Using CP2K 2026.2 with PBE, ionisation energy and minimum direct gap were calculated for 7 films that contain bromine. The table gives the results. Before these calculations, all structures had been relaxed using PBEsol.

| crystal | crystal structure | film | ionisation energy (eV) | minimum direct gap (eV) |
|---|---|---|---|---|
| Li2BrCl(11-20) | P3m1 | 12.0 Å | 7.4 | 5.25 |
| LiBr(10-10) | wurtzite | 10.7 Å | 7.1 | 4.93 |
| CsK3Na2Br6(11-20) | – | 7 Å, Na at the surface | 6.0 | 3.75 |
| SrBrF(100) | P4/nmm | 10.5 Å | 5.9 | 4.32 |
| Cs2NaBr3(11-20) | P-3m1 | 7.1 Å | 5.3 | 3.62 |
| AlAuAsBr(010) | Cc | 18.2 Å | 5.3 | 1.69 |
| Cs3RbI2Br2(10-10) | R-3m | 7.4 Å | 4.5 | 2.67 |

Between Cs3RbI2Br2(10-10) (4.5 eV) and Li2BrCl(11-20) (7.4 eV) lies the whole spread of ionisation energy in this table. The minimum direct gap mostly follows the ionisation energy: the higher the one, the larger the other, with some exceptions. Compare CsK3Na2Br6(11-20) with SrBrF(100). The ionisation energy of CsK3Na2Br6(11-20) is 6.0 eV, that of SrBrF(100) 5.9 eV, and yet the minimum direct gap of CsK3Na2Br6(11-20) (3.75 eV) is smaller than that of SrBrF(100) (4.32 eV).